Crystals of space group C2/m that contain oxygen and their computed minimum optical phonon frequency, Poisson's ratio, maximum zone-centre phonon frequency without LO shift and volume per atom

Here is what I got for 11 crystals of space group C2/m that contain oxygen. The table lists their minimum optical phonon frequency, Poisson's ratio, maximum zone-centre phonon frequency without LO shift and volume per atom, all calculated with rigid-ion Morse in LAMMPS 22 Jul 2025.

| crystal | min. optical phonon at Γ (cm⁻¹) | Poisson's ratio | max. phonon at Γ, no LO shift (cm⁻¹) | volume per atom (Å³) |
|---|---|---|---|---|
| SrCa4O5 | 121.69 | 0.268 | 531 | 14.2 |
| Mg4ZnO5 | 162.20 | 0.251 | 665 | 9.4 |
| Mg3Zn2O5 | 147.44 | 0.251 | 665 | 9.3 |
| Mg6ZnO7 | 142.57 | 0.251 | 688 | 9.5 |
| Ba4TiSnO8 | 90.74 | 0.299 | 700 | 15.8 |
| Ca2Ge3O8 | 102.24 | 0.327 | 877 | 11.8 |
| Sr4GeSnO8 | 97.33 | 0.289 | 878 | 14.0 |
| Ba4ZrSnO8 | 82.41 | 0.290 | 886 | 16.7 |
| BaZr2O5 | 43.48 | 0.280 | 911 | 15.3 |
| SiGeSn2O8 | 12.03 | 0.282 | 929 | 10.4 |
| Ti2SiGeO8 | 167.08 | 0.272 | 942 | 9.6 |

Of all the entries, Ba4ZrSnO8 comes out with the largest volume per atom (16.7 Å³), while the smallest volume per atom belongs to Mg3Zn2O5 (9.3 Å³). The Poisson's ratio and the volume per atom follow each other fairly well: a higher Poisson's ratio mostly means a larger volume per atom, with some exceptions. I'd point to Ca2Ge3O8 and BaZr2O5 as one exception. The Poisson's ratio is 0.327 for Ca2Ge3O8 and 0.280 for BaZr2O5, while the volume per atom is 11.8 Å³ for Ca2Ge3O8 and 15.3 Å³ for BaZr2O5, so the volume per atom of Ca2Ge3O8 is smaller despite its higher Poisson's ratio. Likewise, SiGeSn2O8 has a higher Poisson's ratio than SrCa4O5 (0.282 compared with 0.268), and still its volume per atom is smaller, at 10.4 Å³ compared with 14.2 Å³. With a Poisson's ratio of 0.280 for BaZr2O5 and 0.282 for SiGeSn2O8, the two are close, yet the volume per atom comes out at 15.3 Å³ and 10.4 Å³. Averaged over the 3 crystals that contain barium, the volume per atom is 15.9 Å³. For the rest it is 11.0 Å³.